For 9 films with (101) faces, the mean nearest-neighbour distance and surface energy were computed with MACE-MPA-0 using MACE, and the results are given in the table.

| crystal | crystal structure | film | mean nearest-neighbour distance (Å) | surface energy (J/m²) |
|---|---|---|---|---|
| Zr2Au(101) | I4/mmm | 9.4 Å | 2.96 | 1.7 |
| Ti2Pd(101) | I4/mmm | 8.8 Å | 2.69 | 2.0 |
| Ta2Si(101) | I4/mcm | 3.9 Å | 2.60 | 2.4 |
| FePt(101) | P4/mmm | 4.4 Å | 2.58 | 1.7 |
| Al2Cu(101) | I4/mcm | 7.5 Å | 2.51 | 1.0 |
| Zr2Fe(101) | I4/mcm | 4.2 Å | 2.44 | 1.7 |
| Y2BiO2(101) | I4/mmm | 7.4 Å | 2.36 | 0.6 |
| IrO2(101) | rutile | 5.2 Å | 1.92 | 1.5 |
| CO2(101) | P4_12_12 | 9.9 Å | 1.31 | −0.3 |

A higher surface energy tends to go with a larger mean nearest-neighbour distance, although the relation is not strict. The tendency does not hold for Ta2Si(101) and Zr2Au(101): Ta2Si(101) has the higher surface energy of the two, 2.4 J/m² against 1.7 J/m², but its mean nearest-neighbour distance, 2.60 Å, is smaller than that of Zr2Au(101), 2.96 Å. Among these crystals, Zr2Au(101) shows the largest mean nearest-neighbour distance (2.96 Å), while CO2(101) shows the smallest (1.31 Å).